# Results for molybdenum vacancies: density of states near the Fermi level and outward shift of the neighbours

Below are 8 molybdenum vacancies with their density of states near the Fermi level and outward shift of the neighbours. The values come from calculations with LDA, run in VASP 6.6.1.

| crystal | crystal structure | defect | DOS within 0.4 eV of the Fermi level (states/eV per atom) | mean outward shift of neighbours (Å) |
|---|---|---|---|---|
| W2MoN3 | P-6m2 | Mo vacancy, cell of 23 atoms | 0.44 | 0.023 |
| Mo3Si | Pm-3n | Mo vacancy, cell of 31 atoms | 0.51 | -0.041 |
| WMoN2 | P3m1 | Mo vacancy (site 2 of 2), cell of 31 atoms | 0.35 | 0.002 |
| TaWMoP3 | P3m1 | Mo vacancy, cell of 23 atoms | 0.39 | -0.080 |
| TiMoN2 | P-3m1 | Mo vacancy, cell of 35 atoms | 0.41 | 0.066 |
| WMo3N4 | P-6m2 | Mo vacancy (site 2 of 2), cell of 31 atoms | 0.38 | 0.003 |
| HfMoCN | P3m1 | Mo vacancy, cell of 35 atoms | 0.39 | 0.187 |
| MoN | P6_3mc | Mo vacancy (site 2 of 2), cell of 31 atoms | 0.43 | 0.002 |

The density of states near the Fermi level and the outward shift of the neighbours show no clear relation here.